The net spin moments per atom tabulated here were calculated for 10 crystals of three elements. The calculations used PBE+U and were run in VASP 6.6.1. Prior to these calculations, all structures had been relaxed using PBE. Unlike the other columns, the mean atomic mass is taken from the formula rather than from the calculations.

| crystal | structure | mean atomic mass (u) | net moment per atom (μB) |
|---|---|---|---|
| CoCO3 | R-3c | 24 | 0.000 |
| MgCoO2 | Pmn2_1 | 29 | 0.749 |
| NbV2O6 | P-3m1 | 32 | 0.333 |
| GdGaO3 | R3c | 55 | 1.400 |
| CrAgSe2 | R3m | 79 | 0.750 |
| Cs3CoBr5 | I4/mcm | 95 | 0.333 |
| SrEuSe2 | P4/mmm | 99 | 1.750 |
| FeCo3Te8 | R-3 | 104 | 0.408 |
| SmLuIn2 | Heusler | 139 | 1.463 |
| GdLuIn2 | Heusler | 140 | 1.833 |

The net spin moment per atom ranges from 0.000 μB for CoCO3 up to 1.833 μB for GdLuIn2. Crystals with a higher mean atomic mass tend, on the whole, to have a larger net spin moment per atom as well.

An exception is FeCo3Te8 compared with GdGaO3: although the mean atomic mass of FeCo3Te8 is higher (104 u against 55 u), its net spin moment per atom is smaller (0.408 μB against 1.400 μB). Among the crystals that contain cobalt, 4 in all, the mean net spin moment per atom comes to 0.372 μB, whereas the other entries give a mean of 1.255 μB.